Point defects in crystals that contain tin: gap between filled and empty levels and defect formation energy

For 6 point defects in crystals that contain tin, the gap between filled and empty levels and defect formation energy were calculated with r2SCAN using GPAW, and the results are collected in the table below.

```
crystal	crystal structure	defect	gap between filled and empty levels (eV)	defect formation energy (eV)
MgSn2Se2S	P-3m1	Mg vacancy, cell of 23 atoms	0.3	2.20
Sn4Se3S5	R3m	Se vacancy, cell of 23 atoms	0.2	1.70
Si4Ge5Sn	Imm2	Sn-on-Ge antisite (site 5 of 5), cell of 30 atoms	0.5	0.32
Cd6SnO8	Fm-3m	O vacancy (5-fold site), cell of 29 atoms	0.0	3.77
Si4Ge3Sn	Pmm2	Ge vacancy (site 1 of 2), cell of 31 atoms	0.0	2.08
Si3SnO8	Immm	Si vacancy (site 1 of 2), cell of 35 atoms	0.0	14.42
```

The defect formation energy and the gap between filled and empty levels tend to move in opposite directions: crystals with a higher defect formation energy mostly show a smaller gap between filled and empty levels. The Mg vacancy in MgSn2Se2S departs from this tendency: its defect formation energy is higher than that of the Se vacancy in Sn4Se3S5 (2.20 eV against 1.70 eV), yet its gap between filled and empty levels is larger (0.3 eV against 0.2 eV). The defect energies refer to neutral defects, with atoms exchanged with the pure elements.